For 11 crystals that contain zirconium, the maximum zone-centre phonon frequency without LO shift, Debye temperature and Poisson's ratio were calculated with MACE-MPA-0. The calculations were performed with MACE, and the results are collected in the table.

| crystal | structure | max. phonon at Γ, no LO shift (cm⁻¹) | elastic Debye temperature (K) | Poisson's ratio |
|---|---|---|---|---|
| ZrWN2 | P-6 | 469.7 | 338.50 | 0.3953 |
| ZrSnC2 | P-4m2 | 523.1 | 264.75 | 0.3910 |
| KScZr2O6 | Pmm2 | 733.6 | 343.13 | 0.3808 |
| ZrHfNb2O8 | P2 | 634.4 | 443.29 | 0.3554 |
| ZrVN2 | R-3m | 452.8 | 581.59 | 0.3069 |
| ZrNiSi2 | Pmc2_1 | 326.5 | 449.06 | 0.2991 |
| ZrHf2WN4 | P3m1 | 557.4 | 470.31 | 0.2798 |
| ZrTiGe4O12 | C2 | 854.7 | 437.52 | 0.2773 |
| BaZrAl2O6 | P2_1/c | 934.2 | 512.41 | 0.2700 |
| Zr4HfCN4 | R3m | 528.1 | 607.74 | 0.2602 |
| Zr2HfCN2 | P3m1 | 517.2 | 606.31 | 0.2414 |

The highest Debye temperature in the table is found for Zr4HfCN4, at 607.74 K, and the lowest for ZrSnC2, at 264.75 K. In general, a higher Debye temperature is accompanied by a lower Poisson's ratio. This trend is not followed by ZrVN2 and ZrTiGe4O12. For ZrVN2, the Debye temperature is 581.59 K and the Poisson's ratio is 0.3069, while for ZrTiGe4O12 they are 437.52 K and 0.2773. Thus the Debye temperature of ZrVN2 is higher, but its Poisson's ratio is higher.